**Current results on density of states near the Fermi level, volume per atom and density for crystals of space group I4/mmm**

The table below lists the density of states near the Fermi level, volume per atom and density I have calculated so far for 11 crystals of space group I4/mmm, using SCAN in VASP 6.6.1. The mean atomic mass in the table is not a calculated result. It follows directly from the formula of each crystal.

| crystal | DOS within 0.2 eV of the Fermi level (states/eV per atom) | mean atomic mass (u) | volume per atom (Å³) | density (g/cm³) |
|---|---|---|---|---|
| Nb4N3 | 0.349 | 59.1 | 11.8 | 8.31 |
| RbNi2As2 | 0.493 | 70.5 | 21.2 | 5.53 |
| BaRu2As2 | 0.332 | 97.9 | 21.2 | 7.66 |
| CeCu2Si2 | 0.949 | 64.7 | 15.8 | 6.80 |
| CuAu2 | 0.243 | 152.5 | 15.2 | 16.69 |
| CaAu2Si2 | 0.278 | 98.0 | 18.4 | 8.86 |
| BaAl4 | 0.253 | 49.1 | 23.4 | 3.48 |
| TaW2 | 0.366 | 182.9 | 16.1 | 18.90 |
| WSi2 | 0.064 | 80.0 | 13.3 | 10.01 |
| TaAl2Ni | 0.720 | 73.4 | 14.2 | 8.55 |
| CaSi2 | 0.360 | 32.1 | 23.8 | 2.23 |

TaW2 comes out with the highest density in the table, 18.90 g/cm³, while the lowest density, 2.23 g/cm³, belongs to CaSi2. On the whole, a higher density is mostly found in the crystals whose mean atomic mass is higher. I note an exception in RbNi2As2 compared with Nb4N3: its mean atomic mass is higher (70.5 u versus 59.1 u), while its density is lower (5.53 g/cm³ versus 8.31 g/cm³). RbNi2As2 is less dense than Nb4N3 even though its atoms are heavier. The reason is that they take up more room: the volume per atom is 21.2 Å³ against 11.8 Å³. Since density is the mean atomic mass divided by the volume per atom, this accounts for the difference. The same kind of exception appears for BaRu2As2 and TaAl2Ni. With 97.9 u, the mean atomic mass of BaRu2As2 is higher than the 73.4 u of TaAl2Ni, yet the density of BaRu2As2, 7.66 g/cm³, is lower than that of TaAl2Ni, 8.55 g/cm³. I find BaRu2As2 to be the less dense crystal despite its heavier atoms. Each atom takes up more room (21.2 Å³ for BaRu2As2, 14.2 Å³ for TaAl2Ni), and because density is the mean atomic mass divided by the volume per atom, the extra room outweighs the extra mass.